7 films with (100) faces that contain carbon, each with its surface energy and mean nearest-neighbour distance. The numbers come from my PET-OMat-S calculations in UPET.

| crystal | crystal structure | film | surface energy (J/m²) | mean nearest-neighbour distance (Å) |
|---|---|---|---|---|
| Si2PbC3(100) | Imm2 | 8.2 Å | 1.923 | 1.911 |
| Mg3RuC4(100) | Immm | 6.8 Å | 1.088 | 1.803 |
| YNi2B2C(100) | I4/mmm | 7.0 Å | 2.044 | 1.828 |
| Si5C(100) | Imm2 | 5.3 Å | 1.373 | 2.027 |
| Nb3CN2(100) | C2/m | 14.1 Å | 2.621 | 2.156 |
| Si2C(100) | Imm2 | 8.0 Å | 1.618 | 1.941 |
| Si7C(100) | C2/m | 11.2 Å | -0.447 | 2.101 |

Sorting by surface energy gives no clear order in the mean nearest-neighbour distance. Of all entries, Nb3CN2(100) has the largest mean nearest-neighbour distance (2.156 Å) and Mg3RuC4(100) the smallest (1.803 Å).